### Computed density of states near the Fermi level and work function for films with (100) faces

For 9 films with (100) faces, the density of states near the Fermi level and work function given here were obtained from PBE calculations carried out with CP2K. The geometries were taken from an earlier relaxation with LDA.

```
crystal        crystal structure    film  DOS within 0.2 eV of the Fermi level (states/eV per atom)  work function (eV)
LaPd2Sb2(100)             P4/nmm   4.6 Å                                                       0.55               4.142
HfSi(100)                   Pnma   6.8 Å                                                       0.45               2.818
Hf2Si(100)                I4/mcm   9.7 Å                                                       0.64               2.971
InPt2As(100)              Pmn2_1   3.7 Å                                                       0.63               4.280
TiTaSi2(100)                Cmmm  10.5 Å                                                       0.63               4.193
HfAl3(100)                I4/mmm   5.9 Å                                                       0.61               4.398
TaAl2Ni(100)               I-4m2   9.4 Å                                                       0.71               4.377
TaNbAsP(100)                Imm2   5.0 Å                                                       0.79               4.652
WMoSi4(100)                 C2/m   3.9 Å                                                       1.10               4.468
```

The work function is largest for TaNbAsP(100), at 4.652 eV, and smallest for HfSi(100), at 2.818 eV. The density of states near the Fermi level and the work function tend to rise together: where the density of states near the Fermi level is higher, the work function is mostly larger too. The tendency does not hold for every pair. Hf2Si(100) has the higher density of states near the Fermi level (0.64 states/eV per atom against 0.61 states/eV per atom for HfAl3(100)), yet its work function of 2.971 eV is smaller than that of HfAl3(100), at 4.398 eV. A mean work function of 3.396 eV is found for the 3 crystals that contain hafnium, against 4.352 eV for all other entries. Hf2Si(100) and InPt2As(100) have nearly the same density of states near the Fermi level, 0.64 states/eV per atom and 0.63 states/eV per atom, but clearly different values of the work function, 2.971 eV and 4.280 eV.